Table of mean nearest-neighbour distance and density for crystals that contain calcium

The mean nearest-neighbour distance and density of 11 crystals that contain calcium were obtained from PBE+D3(BJ) calculations run in CP2K 2026.2, and the results are tabulated here. The column of mean atomic mass was derived from the formulas alone.

```
crystal      structure  mean atomic mass (u)  mean nearest-neighbour distance (Å)  density (g/cm³)
Ca2Si             Pnma                    36                                 3.00             2.22
SrCa3Zn2P4        Amm2                    46                                 2.47             2.96
Ca3GeO            Imma                    42                                 2.51             3.31
CaGa              Cmcm                    55                                 2.91             3.68
Ca4SbPI2          C2/m                    71                                 2.98             3.78
CaGe              Cmcm                    56                                 2.83             3.88
CaCdAsI           Pmm2                    89                                 2.76             3.90
CaIn2Si2          P4mm                    65                                 2.78             3.96
CaSn              Cmcm                    79                                 3.08             4.44
CaZn2Sb2         P-3m1                    83                                 2.79             5.51
CaPb3       Cu3Au type                   165                                 3.45             9.43
```

Of the crystals in the table, CaPb3 had the highest density, at 9.43 g/cm³, and Ca2Si the lowest, at 2.22 g/cm³. Crystals with a higher mean atomic mass mostly had a higher density as well. One counterexample was CaCdAsI, whose mean atomic mass of 89 u was higher than that of CaSn, at 79 u. Its density, 3.90 g/cm³, was nevertheless lower than the 4.44 g/cm³ found for CaSn. The lower density of CaCdAsI came from the room its atoms took up, 37.720 Å³ per atom against 29.685 Å³ for CaSn. This outweighed their higher mass.